## Computed values of minimum direct gap and volume per atom: crystals that contain germanium

This table contains calculated minimum direct gap and volume per atom for 18 crystals that contain germanium. Method: r2SCAN. Program: the unnamed code. Mean atomic mass: obtained from the formula, not computed.

```
crystal	mean atomic mass (u)	minimum direct gap (eV)	volume per atom (Å³)
Lu2GeTe (I-42d)	138	0.67	35.45
HgGeS (P3m1)	102	1.68	26.40
Sr3GeSe (P3m1)	83	0.89	34.93
MgAg2GeSe4 (I-4)	79	1.00	25.84
Hf5GeN8 (Pm)	77	1.77	15.27
TiMnRhGe (F-43m)	70	0.55	13.11
Ge2As2O (Cmc2_1)	62	1.29	21.67
ZrHf2GeO8 (Pmm2)	54	1.60	10.92
SiGe (Amm2)	50	0.82	21.36
Ge3Sn3N8 (R3)	49	1.05	13.11
HfTiGe2O8 (I-4)	42	3.06	9.89
Mg2HfGeO6 (R3)	40	4.83	10.52
SiGeSn2O8 (Cmmm)	39	2.31	10.25
Si2Ge3SnN8 (Pm)	36	2.79	12.35
SiGe5N8 (Cc)	36	3.37	12.02
ZrSiGe2O8 (Pmmm)	33	1.91	9.95
Si10GeC (Cm)	30	0.18	18.60
Mg2TiGeO6 (C2/m)	27	2.85	9.41
```

Si10GeC has the smallest minimum direct gap in the table, at 0.18 eV. The largest minimum direct gap, 4.83 eV, is found for Mg2HfGeO6. A larger volume per atom mostly goes with a smaller minimum direct gap in this set.

The tendency does not hold in every case. Compare HgGeS and TiMnRhGe: the former has the larger volume per atom (26.40 Å³ against 13.11 Å³), but its minimum direct gap is larger (1.68 eV against 0.55 eV). For the 3 entries that contain magnesium, the mean minimum direct gap is 2.89 eV, compared with 1.60 eV for all other entries.